Here you find 9 films with (11-20) faces with their minimum direct gap, ionisation energy and electron affinity, each calculated with PBE in SIESTA. The crystal structures were relaxed with PBEsol before these calculations.

| crystal | crystal structure | film | minimum direct gap (eV) | ionisation energy (eV) | electron affinity (eV) |
|---|---|---|---|---|---|
| AlAs(11-20) | wurtzite | 8.0 Å | 1.7 | 5.43 | 3.705 |
| MgHgTeSe(11-20) | R3m | 6.7 Å | 1.7 | 5.36 | 3.685 |
| ZnCdTe2(11-20) | R3m | 8.9 Å | 1.9 | 5.18 | 3.266 |
| Y3Si2I(11-20) | P-3m1 | 4.1 Å | 0.5 | 3.37 | 2.956 |
| Al2SbP(11-20) | R3m | 18.5 Å | 0.8 | 4.51 | 4.178 |
| GeTe(11-20) | R3m | 6.2 Å | 0.7 | 4.70 | 4.205 |
| Si2Ge3Sn(11-20) | P3m1 | 8.1 Å, H-capped | 1.3 | 4.47 | 3.168 |
| CdHg2Te3(11-20) | P3m1 | 9.2 Å | 1.1 | 5.03 | 3.889 |
| MgZnTe2(11-20) | R3m | 6.6 Å | 2.3 | 5.34 | 3.224 |

The minimum direct gap ranges from 0.5 eV for Y3Si2I(11-20) up to 2.3 eV for MgZnTe2(11-20). Sort the table by minimum direct gap, and the ionisation energy mostly increases along with it. Si2Ge3Sn(11-20) and GeTe(11-20) go against the tendency. The minimum direct gap of Si2Ge3Sn(11-20) is larger (1.3 eV, compared with 0.7 eV), and still its ionisation energy is lower: 4.47 eV compared with 4.70 eV.